**A table of minimum direct gap and maximum zone-centre phonon frequency without LO shift for crystals that contain gallium**

Below are the minimum direct gap and maximum zone-centre phonon frequency without LO shift of 21 crystals that contain gallium. They come from vdW-DF-cx calculations in SIESTA.

| crystal | minimum direct gap (eV) | max. phonon at Γ, no LO shift (cm⁻¹) |
|---|---|---|
| ScGaCu2O4 (P-3m1) | 1.49 | 737.07 |
| Sc2GaInSe6 (R3) | 1.06 | 248.12 |
| GaAgO2 (R-3m) | 1.66 | 653.58 |
| GaSe (P6_3/mmc) | 0.80 | 303.67 |
| GaP (zinc blende) | 1.71 | 351.81 |
| GaCuO2 (R-3m) | 1.52 | 692.84 |
| GaInS2 (P6_3mc) | 0.96 | 326.95 |
| GaSe (R3m) | 0.79 | 304.32 |
| GaAs (zinc blende) | 0.23 | 262.14 |
| GaP (wurtzite) | 1.29 | 362.65 |
| GaInCu2O4 (P-3m1) | 0.87 | 718.04 |
| GaCuS2 (R-3m) | 1.38 | 422.01 |
| GaInSe2 (P6_3mc) | 0.34 | 267.93 |
| GaN (zinc blende) | 1.65 | 533.04 |
| GaN (wurtzite) | 1.81 | 659.83 |
| GaInSe2 (P-6m2) | 0.41 | 295.78 |
| AlGa2Sb3 (Imm2) | 0.32 | 313.97 |
| GaInS2 (P-6m2) | 0.99 | 340.78 |
| Ga3InTe2Se2 (P3m1) | 0.35 | 285.86 |
| GaInS2 (R3m) | 0.94 | 327.33 |
| Sc2GaInS6 (R3) | 1.67 | 344.18 |

The minimum direct gap is largest for GaN (wurtzite), at 1.81 eV, and smallest for GaAs, at 0.23 eV. Minimum direct gap and maximum zone-centre phonon frequency without LO shift mostly rise together. A larger minimum direct gap usually comes with a higher maximum zone-centre phonon frequency without LO shift. Sc2GaInS6 and GaInCu2O4 go against this trend. The minimum direct gap of Sc2GaInS6 is larger (1.67 eV against 0.87 eV). Yet its maximum zone-centre phonon frequency without LO shift is lower: 344.18 cm⁻¹ against 718.04 cm⁻¹. Consider GaN (zinc blende) 1.65 eV, GaP (zinc blende) 1.71 eV, GaAs 0.23 eV. Here one element is replaced by the next one down its group. The minimum direct gap rises at some steps and falls at others.